We calculated the band gaps of 15 crystals that contain selenium using evGW0@r2SCAN as implemented in VASP, and the results are collected in the following table. Structural relaxation preceded these calculations and was done with r2SCAN. The column of mean atomic masses is derived from the formulas and is not a result of the calculations.

| crystal | band gap (eV) | mean atomic mass (u) |
|---|---|---|
| BeCdSe2 (P-4m2) | 2.7 | 69.84 |
| Ag2Se (Cmcm) | 1.2 | 98.24 |
| GaCu2BSe4 (I-4) | 1.9 | 65.44 |
| ZnCd3Se4 (P3m1) | 1.7 | 89.81 |
| Be3CdSe4 (P-43m) | 3.8 | 56.92 |
| AlCuSe2 (I-42d) | 2.0 | 62.12 |
| Mg2TeSe (P4/mmm) | 1.9 | 63.80 |
| Zn2BeSeS2 (P3m1) | 3.6 | 47.14 |
| Zn3CdTe2Se2 (P3m1) | 1.1 | 90.21 |
| Al4SeC2S (I-4) | 2.6 | 30.37 |
| BeSe (zinc blende) | 3.9 | 43.99 |
| ZnAg2SnSe3S (Cm) | 0.7 | 83.60 |
| AlAuSe2 (I-42d) | 1.2 | 95.47 |
| TlCu2BSe4 (I-4) | 0.5 | 82.27 |
| In2TeSe (Fmmm) | 0.6 | 109.05 |

- In general, a higher mean atomic mass goes along with a smaller band gap in this set.
- For Ag2Se and TlCu2BSe4 the tendency does not hold. With 98.24 u, the mean atomic mass of Ag2Se is higher than the 82.27 u of TlCu2BSe4, yet its band gap, 1.2 eV, is larger than 0.5 eV.
- Of all entries, BeSe shows the largest band gap, 3.9 eV, and TlCu2BSe4 the smallest, 0.5 eV.